Take 13 films with (100) faces. Their density of states near the Fermi level and work function, as listed below, were obtained from PBE calculations in PySCF. Before these calculations, the crystal structures had been relaxed. The method for that was PBEsol.

| crystal | crystal structure | film | DOS within 0.2 eV of the Fermi level (states/eV per atom) | work function (eV) |
|---|---|---|---|---|
| TaNbAsP(100) | Imm2 | 6.7 Å | 0.51 | 4.84 |
| LiZr(100) | P4/nmm | 6.0 Å | 1.13 | 3.15 |
| WMo(100) | Cmmm | 4.7 Å | 1.96 | 4.08 |
| Pd2SiGe(100) | Pmn2_1 | 5.2 Å | 0.38 | 4.41 |
| La2Sb2PTe(100) | – | 9 Å, P at the surface | 0.57 | 4.27 |
| Cs2SnPbTe4(100) | – | 7 Å, Cs at the surface | 0.74 | 1.35 |
| WSiGe(100) | – | 8 Å, Ge at the surface | 0.54 | 4.86 |
| TaW(100) | – | 11 Å, W at the surface | 0.94 | 4.05 |
| Pd4S(100) | P-42_1c | 7.7 Å | 0.63 | 4.65 |
| InSb(100) | – | 8 Å, Sb at the surface | 0.46 | 4.42 |
| TaMo(100) | Cmmm | 11.2 Å | 1.14 | 3.89 |
| Pt2SiGe(100) | Pmn2_1 | 5.5 Å | 0.44 | 4.74 |
| In3Bi2Sb(100) | – | 8 Å, Bi at the surface | 0.50 | 4.36 |

Put the density of states near the Fermi level next to the work function. Where the density of states near the Fermi level is higher, the work function is mostly smaller. Not every pair follows this. For WSiGe(100), the density of states near the Fermi level is 0.54 states/eV per atom, above the 0.38 states/eV per atom of Pd2SiGe(100). But the work function of WSiGe(100) is 4.86 eV, which is larger than the 4.41 eV of Pd2SiGe(100). WMo(100) has the highest density of states near the Fermi level here, 1.96 states/eV per atom. Pd2SiGe(100) has the lowest, 0.38 states/eV per atom. Now split the table. 3 crystals contain tungsten. Their mean density of states near the Fermi level is 1.15 states/eV per atom. The others average 0.65 states/eV per atom.